**Point defects in crystals that contain zinc, with maximum gap near the Fermi level and maximum atomic spin moment**

We calculated the maximum gap near the Fermi level and maximum atomic spin moment of 9 point defects in crystals that contain zinc with LDA, using CP2K. The table collects the results.

<table>
<tr><th>crystal</th><th>crystal structure</th><th>defect</th><th>max. gap near the Fermi level (eV)</th><th>max. spin moment of an atom (μB)</th></tr>
<tr><td>InGaZnO4</td><td>R3m</td><td>Cd-doped, cell of 28 atoms</td><td>1.0</td><td>0.24</td></tr>
<tr><td>ZnCdSeS</td><td>R3m</td><td>Zn vacancy, cell of 27 atoms</td><td>1.1</td><td>0.00</td></tr>
<tr><td>ZnIn2S4</td><td>–</td><td>S vacancy (next to 3 Zn), sheet, cell of 27 atoms</td><td>1.1</td><td>0.00</td></tr>
<tr><td>ZnAlInS4</td><td>I-4</td><td>Ge-doped, cell of 35 atoms</td><td>1.4</td><td>0.20</td></tr>
<tr><td>MgZn2O3</td><td>Cm</td><td>Mg vacancy (site 1 of 2), cell of 23 atoms</td><td>1.5</td><td>0.39</td></tr>
<tr><td>ZnS</td><td>zinc blende</td><td>In-doped, cell of 32 atoms</td><td>1.6</td><td>0.39</td></tr>
<tr><td>ZnAl2S4</td><td>I-4</td><td>10% Ge</td><td>1.8</td><td>0.21</td></tr>
<tr><td>MgZn2S3</td><td>P3m1</td><td>Zn vacancy (site 2 of 2), cell of 23 atoms</td><td>2.2</td><td>0.00</td></tr>
<tr><td>ScZnAlO4</td><td>Imma</td><td>Zn-on-Sc antisite, cell of 28 atoms</td><td>2.9</td><td>0.14</td></tr>
</table>

No clear link between the maximum gap near the Fermi level and the maximum atomic spin moment shows up in these rows.